### Computed band gaps for crystals that contain gallium

We calculated the band gaps of 14 crystals that contain gallium. The method was PBEsol0. The calculations ran in VASP. The crystal structures were relaxed beforehand with PBEsol. The mean atomic mass is not a result of the calculations. It follows from the formula.

```
crystal      structure  band gap (eV)  mean atomic mass (u)
ScGaB2N4         P-42m           4.26                    24
Y2ScGaN4         P-42m           2.35                    44
ScGaO3             R3c           6.34                    33
Al2GaN3           P3m1           4.95                    28
GaIn2As2P         Imm2           1.36                    80
GaInAs2            R3m           1.05                    84
ScGaIn2N4        P-42m           3.07                    50
Al3GaAsP3         Amm2           2.55                    40
GaAgSeS             Cc           2.34                    72
GaInO3             R3c           4.07                    47
GaTlAsP            R3m           0.83                    95
Al2Ga4As3P3         P1           2.69                    54
AlGaInP3            Cm           2.75                    51
GaN           wurtzite           3.92                    42
```

The band gap ranges from 0.83 eV for GaTlAsP to 6.34 eV for ScGaO3. As a rule, a higher mean atomic mass goes with a smaller band gap in this table.

Compare ScGaIn2N4 with Al3GaAsP3. ScGaIn2N4 has a mean atomic mass of 50 u, Al3GaAsP3 one of 40 u. Still, ScGaIn2N4 has a larger band gap, with 3.07 eV against 2.55 eV. AlGaInP3 and Y2ScGaN4 also depart from the tendency: AlGaInP3 has the higher mean atomic mass (51 u against 44 u), yet its band gap is larger (2.75 eV against 2.35 eV).